For 8 crystals of space group I-42d the mean nearest-neighbour distance and density were computed with PET-OMat-S, using UPET 0.3.1, and the results are listed below. The mean atomic mass is listed for reference. It is fixed by the formula rather than computed.

<table>
<tr><th>crystal</th><th>mean nearest-neighbour distance (Å)</th><th>density (g/cm³)</th><th>mean atomic mass (u)</th></tr>
<tr><td>Mg2SiO4</td><td>1.750</td><td>2.9</td><td>20</td></tr>
<tr><td>LiAgF2</td><td>2.001</td><td>4.6</td><td>38</td></tr>
<tr><td>Zr2HfN4</td><td>2.062</td><td>6.3</td><td>60</td></tr>
<tr><td>CrS2</td><td>2.182</td><td>2.7</td><td>39</td></tr>
<tr><td>GaAuS2</td><td>2.377</td><td>6.3</td><td>83</td></tr>
<tr><td>GePbP2</td><td>2.497</td><td>5.7</td><td>85</td></tr>
<tr><td>Cd2SeS</td><td>2.604</td><td>5.0</td><td>84</td></tr>
<tr><td>KGaTe2</td><td>2.878</td><td>4.0</td><td>91</td></tr>
</table>

The mean nearest-neighbour distance and the mean atomic mass broadly move together here. A larger mean nearest-neighbour distance usually means a higher mean atomic mass, though not in every case. An example that does not fit is CrS2 against Zr2HfN4: 2.182 Å against 2.062 Å in mean nearest-neighbour distance, but 39 u against 60 u in mean atomic mass, so the mean atomic mass of CrS2 is lower. At the top end of the mean nearest-neighbour distance column sits KGaTe2 with 2.878 Å. At the bottom end sits Mg2SiO4 with 1.750 Å.